This table holds volume per atom, Poisson's ratio and longitudinal speed of sound for 10 crystals of space group C2/m. The calculations used EAM as implemented in LAMMPS 22 Jul 2025.

| crystal | volume per atom (Å³) | Poisson's ratio | longitudinal speed of sound (km/s) |
|---|---|---|---|
| Co2Cu4Ag | 12.7 | 0.3821 | 4.24 |
| FeCo6Pt7 | 12.9 | 0.3726 | 4.42 |
| Fe4NiPd2Pt | 12.7 | 0.3532 | 4.47 |
| Co3Pd | 12.3 | 0.3545 | 5.11 |
| Fe2Co5 | 11.2 | 0.3606 | 5.13 |
| Ni2Mo3 | 14.3 | 0.2919 | 5.25 |
| W5Mo2 | 15.9 | 0.2848 | 5.44 |
| FeNi6 | 11.0 | 0.3024 | 5.55 |
| W2Mo5 | 15.8 | 0.3026 | 6.07 |
| TaMo7 | 15.9 | 0.3030 | 6.09 |

Co2Cu4Ag has the highest Poisson's ratio, at 0.3821. W5Mo2 has the lowest Poisson's ratio, at 0.2848. Where the Poisson's ratio is higher, the longitudinal speed of sound is usually lower. TaMo7 and Ni2Mo3 break the trend. With 0.3030, the Poisson's ratio of TaMo7 is higher than the 0.2919 of Ni2Mo3. The longitudinal speed of sound of TaMo7 is higher, though: 6.09 km/s against 5.25 km/s.